The table lists the shear modulus, mean nearest-neighbour distance, minimum optical phonon frequency and heat capacity at 300 K of 6 crystals of space group I4/mmm that contain oxygen, calculated with PBEsol in VASP.

```
crystal  shear modulus (GPa)  mean nearest-neighbour distance (Å)  min. optical phonon at Γ (cm⁻¹)  isobaric heat capacity at 300 K (J/(K·mol of atoms))
Bi2TeO2                38.60                                 2.55                             54.8                                                 23.58
Cs2HgO2                 9.68                                 2.33                             47.3                                                 23.79
Rb2HgO2                12.41                                 2.29                             60.7                                                 23.50
K2HgO2                 15.75                                 2.24                             80.7                                                 23.16
Na2HgO2                22.75                                 2.13                            103.9                                                 22.59
BaO2                   40.10                                 1.88                            162.8                                                 23.10
```

The minimum optical phonon frequency tends to increase with the shear modulus: crystals whose shear modulus is higher mostly have a higher minimum optical phonon frequency. One deviation concerns Bi2TeO2 and K2HgO2: with 38.60 GPa against 15.75 GPa, Bi2TeO2 has the higher shear modulus, yet its minimum optical phonon frequency, 54.8 cm⁻¹, is lower than the 80.7 cm⁻¹ of K2HgO2. Descending the group in the series Na2HgO2 22.75 GPa, K2HgO2 15.75 GPa, Rb2HgO2 12.41 GPa, Cs2HgO2 9.68 GPa lowers the shear modulus at every step. BaO2 has the highest shear modulus of all entries, 40.10 GPa, while Cs2HgO2 has the lowest shear modulus, 9.68 GPa.